**Maximum shift of a host atom, outward shift of the neighbours and defect formation energy of point defects in crystals that contain platinum**

Below are maximum shift of a host atom, outward shift of the neighbours and defect formation energy of 19 point defects in crystals that contain platinum. The values come from PBE calculations run in VASP.

| crystal | crystal structure | defect | max. shift of a host atom (Å) | mean outward shift of neighbours (Å) | defect formation energy (eV) |
|---|---|---|---|---|---|
| PdPt | P4/mmm | Pt-on-Pd antisite, −0.75% biaxial strain in the (001) plane, cell of 32 atoms | 0.0 | -0.001 | -0.05 |
| V6PtSi | Pm-3 | V-on-Si antisite, cell of 32 atoms | 0.0 | 0.016 | 1.24 |
| Au2PdPt | P2/m | Pt-on-Au antisite (next to 6 Au, 4 Pd and 2 Pt), cell of 32 atoms | 0.0 | -0.016 | 0.33 |
| CaZrPt6 | P4/mmm | Pt vacancy (next to 8 Pt and 4 Zr), cell of 31 atoms | 0.1 | -0.052 | 1.85 |
| Al10CuPt4 | I4/mmm | Al vacancy (site 2 of 3), cell of 29 atoms | 0.1 | 0.029 | 2.36 |
| PtS2 | – | S-on-Pt antisite, sheet, cell of 36 atoms | 0.1 | 0.055 | 3.25 |
| TiPtSi | I-4m2 | Pt-on-Ti antisite, −0.8% biaxial strain in the (001) plane, cell of 24 atoms | 0.1 | 0.060 | 3.98 |
| PtIrW2 | Pmm2 | Pt vacancy, cell of 31 atoms | 0.1 | -0.039 | 3.50 |
| PdPtSi | half-Heusler | Si vacancy, cell of 23 atoms | 0.1 | -0.026 | 1.95 |
| Al3Pt2 | P-3m1 | Pt vacancy, cell of 29 atoms | 0.1 | -0.019 | 0.61 |
| NaPt2 | cubic Laves | Na vacancy, cell of 23 atoms | 0.1 | -0.030 | 1.24 |
| NiPt3Si4 | I4mm | Si vacancy (next to 1 Ni and 5 Pt), cell of 31 atoms | 0.1 | 0.029 | 0.72 |
| CsPt2Se3 | R-3m | Cs vacancy, cell of 23 atoms | 0.1 | 0.008 | 2.74 |
| PtTeSe | P3m1 | Se-on-Pt antisite, cell of 27 atoms | 0.2 | 0.171 | 1.55 |
| MgPtSb | half-Heusler | Sb-on-Pt antisite, cell of 24 atoms | 0.2 | 0.228 | 2.42 |
| AlAuPt10P2 | Pmmm | Pt vacancy (12-fold site), cell of 27 atoms | 0.2 | -0.056 | 0.81 |
| PdPtSi2 | Pmc2_1 | Pd-on-Si antisite (next to 4 Pd, 2 Pt and 2 Si), cell of 32 atoms | 0.3 | 0.074 | 0.27 |
| NaLiPt4 | F-43m | Na vacancy, cell of 23 atoms | 0.4 | -0.109 | 2.28 |
| ZrTiPt2Si4 | Pm | Zr vacancy, cell of 31 atoms | 0.6 | -0.158 | 2.33 |

Within these crystals, defect formation energy says little about maximum shift of a host atom. Averaged over the 4 crystals that contain palladium, defect formation energy is 0.62 eV. Over the remaining crystals it is 2.06 eV.